Crystals of three elements: calculated mean nearest-neighbour distance, band gap and effective hole mass

This screening covered 6 crystals of three elements. Their mean nearest-neighbour distance, band gap and effective hole mass were computed with rev-vdW-DF2 in VASP and are collected in the table.

```
crystal            mean nearest-neighbour distance (Å)  band gap (eV)  hole mass (mₑ)
InBi3Se6 (R-3m)                                   2.87            0.3           0.266
AlGeTe3 (P-31m)                                   2.62            0.9           0.309
W2SeS3 (Cm)                                       2.44            1.0           0.746
NbCl3O (P4_2/mnm)                                 2.19            2.4           1.759
WMo3S12 (P4)                                      2.19            0.8           0.912
WMoO4 (P-6m2)                                     2.04            0.4           0.495
```

- At the two ends of the band gap range stand NbCl3O, at the top with 2.4 eV, and InBi3Se6, at the bottom with 0.3 eV.
- On the whole, the larger the effective hole mass, the larger the band gap.
- The rule does not hold for every pair. Although WMo3S12 has the larger effective hole mass (0.912 mₑ, compared with 0.309 mₑ for AlGeTe3), its band gap of 0.8 eV is smaller than the 0.9 eV of AlGeTe3.